For 7 films with (010) faces, the table gives surface energy and work function. Everything in it was computed with PBEsol in Quantum ESPRESSO 7.5.

| crystal | crystal structure | film | surface energy (J/m²) | work function (eV) |
|---|---|---|---|---|
| MgAl2Cu(010) | Cmcm | 4.6 Å | 1.165 | 3.830 |
| Cu3Pt(010) | C2/m | 8.1 Å | 2.032 | 4.707 |
| CsCrCl3(010) | C2/m | 14.2 Å | 0.158 | 3.643 |
| OsSbSe(010) | P2_1/c | 9.5 Å | 1.301 | 4.683 |
| Hf4CN(010) | Cmmm | 11.3 Å | 2.344 | 3.495 |
| CoCuSi2(010) | Pmc2_1 | 17.0 Å | 1.921 | 4.055 |
| In2Cu(010) | C2/m | 5.2 Å | 0.694 | 4.269 |

Hf4CN(010) has the highest surface energy in the table (2.344 J/m²), and CsCrCl3(010) has the lowest surface energy (0.158 J/m²). There's no clear trend linking the work function to the surface energy among these crystals.